**Distance to the site's neighbours and change in volume per atom computed for point defects in crystals that contain indium**

I calculated the distance to the site's neighbours and change in volume per atom of 15 point defects in crystals that contain indium with PET-MAD-S 1.6, using UPET 0.3.1, and the values are collected in the table below.

```
crystal      crystal structure                                              defect  mean distance to neighbours (Å)  change in volume (%)
Sc2AlIn3N6                P3m1                                            11.1% Hg                             2.43                 0.818
ZnAlInO4                   R3m                          Sn-doped, cell of 28 atoms                             2.02                 3.575
In7Pt3                   Im-3m                                            7.14% Ga                             2.84                −1.480
In7Sb3As4                   C2                          Ga-doped, cell of 28 atoms                             2.55                −1.477
InAs                     I-4m2      12.5% S, −1% biaxial strain in the (001) plane                             2.71                 0.058
Al3InSb2AsP               Pmm2                          Te-doped, cell of 32 atoms                             2.78                 1.770
InHg                      R-3m  12.5% Si, +2.4% biaxial strain in the (0001) plane                             2.88                −2.498
Sc4InN3               P6_3/mmc                           V-doped, cell of 48 atoms                             2.03                −1.081
Ga2InP3                     Cm                                            12.5% Zn                             2.37                −0.145
AlInAs2                  P-3m1                          Be-doped, cell of 36 atoms                             2.57                −0.833
InSb               zinc blende                          As-doped, cell of 32 atoms                             2.68                −1.279
ScInN2                    R-3m                          Hf-doped, cell of 28 atoms                             2.22                 0.646
Ga6InSb5As2                R3m                                            16.7% Cd                             2.77                 1.859
GaInPt            half-Heusler                          Al-doped, cell of 24 atoms                             2.65                −0.118
CaIn2                     Cmcm   6.25% Pb, +1% biaxial strain in the (10-10) plane                             3.31                 0.508
```

In this table, change in volume per atom does not follow distance to the site's neighbours in any consistent direction. With a distance to the site's neighbours of 2.02 Å, Sn-doped ZnAlInO4 is close to V-doped Sc4InN3 at 2.03 Å. Their changes in volume per atom, though, are 3.575 % and −1.081 %.